The table lists the minimum direct gap and ionisation energy of 16 films that contain lithium. All values were calculated with PBE in VASP 6.6.1.

```
crystal           crystal structure                     film  minimum direct gap (eV)  ionisation energy (eV)
LiZnN(110)                        –  10 Å, Li at the surface                      0.5                    3.74
Li4IN(11-20)                   R-3m                    7.7 Å                      1.7                    3.93
Li3As(110)                    Fm-3m                   19.5 Å                      1.2                    3.93
LiGaTe2(11-20)                    –  11 Å, Te at the surface                      0.7                    5.20
NaLiSe(110)                       –  10 Å, Li at the surface                      2.4                    5.25
LiCuCl2(11-20)                 P3m1                    7.8 Å                      2.4                    5.31
Li2AgBr3(010)                  C2/m                   18.0 Å                      2.5                    5.75
LiGaSe2(11-20)                    –   8 Å, Se at the surface                      1.3                    5.75
Li3PS4(100)                   I-42m                   11.2 Å                      2.2                    5.79
LiGaO2(110)                  P4/mmm                    4.2 Å                      1.6                    5.82
LiAlO2(11-20)                  R-3m                    8.4 Å                      3.5                    5.86
LiPN2(110)                    I-42d                    8.1 Å                      2.9                    6.07
LiBiI4(110)                    Imma                    6.3 Å                      2.3                    6.31
LiGaS2(110)                   I-42d                    8.0 Å                      2.8                    6.34
Li2ICl(11-20)                  R-3m                    4.0 Å                      4.4                    6.46
Li2Nb2SO5(10-11)                  –    9 Å, S at the surface                      2.5                    6.97
```

Minimum direct gap and ionisation energy mostly rise together. A larger minimum direct gap usually comes with a higher ionisation energy. Compare NaLiSe(110) with LiGaO2(110). The minimum direct gap of NaLiSe(110) is larger, at 2.4 eV against 1.6 eV. But its ionisation energy is lower, at 5.25 eV against 5.82 eV. Another exception involves Li2AgBr3(010) and LiBiI4(110). Li2AgBr3(010) has the larger minimum direct gap, with 2.5 eV compared with 2.3 eV for LiBiI4(110). Even so, its ionisation energy of 5.75 eV is lower than the 6.31 eV of LiBiI4(110). The largest minimum direct gap in the table belongs to Li2ICl(11-20) (4.4 eV). The smallest minimum direct gap belongs to LiZnN(110) (0.5 eV).